**Point defects in crystals that contain magnesium, density of states near the Fermi level and defect formation energy**

The table lists density of states near the Fermi level and defect formation energy for 13 point defects in crystals that contain magnesium, all computed with PBEsol in VASP 6.6.1.

```
crystal     crystal structure                                                        defect  DOS within 0.4 eV of the Fermi level (states/eV per atom)  defect formation energy (eV)
YMg2                 P6_3/mmc              Y-on-Mg antisite (site 1 of 2), cell of 36 atoms                                                        1.1                           0.3
MgHfFe2Re2                 Pm                    Re vacancy (site 3 of 4), cell of 35 atoms                                                        0.9                           1.8
LaMgNi4                 F-43m                                  Mg vacancy, cell of 23 atoms                                                        0.9                           0.8
MgHf                     R-3m                                  Hf vacancy, cell of 31 atoms                                                        0.8                           2.1
MgSiAs2                  R-3m                                  Mg vacancy, cell of 51 atoms                                                        0.4                           1.6
MgIn2                    C2/m                           Mg-on-In antisite, cell of 27 atoms                                                        0.4                           0.2
Na4MgAu                  I422                                  Au vacancy, cell of 23 atoms                                                        0.4                           1.3
MgCuPI                   Pmm2                            P-on-Cu antisite, cell of 32 atoms                                                        0.4                          −0.3
Mg3CdCu8                P-4m2  Cu-on-Mg antisite (next to 12 Cu and 4 Mg), cell of 24 atoms                                                        0.4                           0.9
Mg6SnAs                  Amm2         Mg vacancy (next to 10 Mg and 2 Sn), cell of 31 atoms                                                        0.4                           0.3
MgSi2B2                  Pnnm                                  Si vacancy, cell of 29 atoms                                                        0.3                           3.9
Li4MgHg2Ge                R3m            Li-on-Hg antisite (14-fold site), cell of 32 atoms                                                        0.3                           0.4
MgAl3B8                  Pmmm                     B vacancy (site 3 of 3), cell of 47 atoms                                                        0.2                           3.0
```

Here the density of states near the Fermi level and the defect formation energy look unrelated. The Si vacancy in MgSi2B2 tops the table in defect formation energy with 3.9 eV, while the P-on-Cu antisite in MgCuPI sits at the bottom with −0.3 eV.

Defect energies here are for neutral defects, with atoms exchanged with the pure elements.